Minimum direct gaps for crystals that contain gallium

Calculations with PBE0@PBE in GPAW supplied the minimum direct gaps shown here for 8 crystals that contain gallium. Prior to these calculations, PBEsol was used to relax the structures. Mean atomic mass is not a calculated result but follows from the chemical formula.

```
crystal            minimum direct gap (eV)  mean atomic mass (u)
Al2GaInN4 (P-42m)                     3.72                 36.82
Al4GaInSb6 (P3m1)                     1.55                 85.25
Y5GaN6 (P-6m2)                        2.62                 49.86
AlGaO3 (R-3c)                         5.48                 28.94
Al2GaP3 (C222)                        2.92                 36.10
Al7GaN8 (Cm)                          5.83                 23.17
GaInHgSe4 (Aem2)                      1.84                100.15
AlGaIn2S6 (P-6m2)                     2.01                 51.87
```

In general, a larger minimum direct gap goes with a lower mean atomic mass in this table. Consider Al2GaInN4 and Al2GaP3. Although the minimum direct gap of Al2GaInN4 is larger (3.72 eV against 2.92 eV), its mean atomic mass is higher: 36.82 u against 36.10 u. At 5.83 eV, the minimum direct gap of Al7GaN8 is the largest listed. Al4GaInSb6 sits at the other end with 1.55 eV. Splitting the table, the 4 crystals that contain indium average 2.28 eV in minimum direct gap, while the others average 4.21 eV.